## Table of lattice parameter b and mean nearest-neighbour distance for crystals of space group Pm that contain tin

The values in the table are computed ones: the lattice parameter b and mean nearest-neighbour distance of 18 crystals of space group Pm that contain tin, from MACE-MPA-0+D3(BJ) runs in MACE 0.3.16.

| crystal | b (Å) | mean nearest-neighbour distance (Å) |
|---|---|---|
| Si2GeSnO8 | 2.867 | 1.8436 |
| HfSiGeSnO8 | 3.019 | 1.9092 |
| Hf2SiSnO8 | 3.115 | 1.9524 |
| Si2GeSn3N8 | 3.179 | 1.8307 |
| Zr2Si2GeSnN8 | 3.219 | 1.8435 |
| SiGe2Sn3N8 | 3.225 | 1.8645 |
| ZnAl2SnN4 | 3.242 | 1.9308 |
| MgZn2Sn3O6 | 3.308 | 2.0349 |
| ZnSnO2 | 3.320 | 2.0936 |
| ZnCd2SnO4 | 3.423 | 2.0695 |
| TiSn3Se3S5 | 3.644 | 2.5553 |
| PtSn3Se3S5 | 3.678 | 2.5399 |
| HfSn3Se3S5 | 3.691 | 2.5966 |
| HfSnSe2S2 | 3.705 | 2.5871 |
| Sn4Se3S5 | 3.707 | 2.6072 |
| Sn2Se3S | 3.768 | 2.6550 |
| TiSn2Pb3O9 | 4.052 | 2.0737 |
| Ge5Sn3 | 4.198 | 2.5552 |

- The lattice parameter b spans the range from 2.867 Å for Si2GeSnO8 to 4.198 Å for Ge5Sn3.
- Most crystals with a larger mean nearest-neighbour distance also show a larger lattice parameter b, but this holds as a tendency rather than a rule.
- The tendency does not hold for TiSn3Se3S5 and TiSn2Pb3O9. The mean nearest-neighbour distance of TiSn3Se3S5 is larger, 2.5553 Å compared with 2.0737 Å, but its lattice parameter b, 3.644 Å, is smaller than that of TiSn2Pb3O9, 4.052 Å.
- Of the crystals in the table, 6 contain silicon. Their mean lattice parameter b is 3.104 Å, while the others have a mean of 3.645 Å.

Not all of these crystals need be possible to make. Calculations like these cannot settle that, and some of the structures exist only on paper.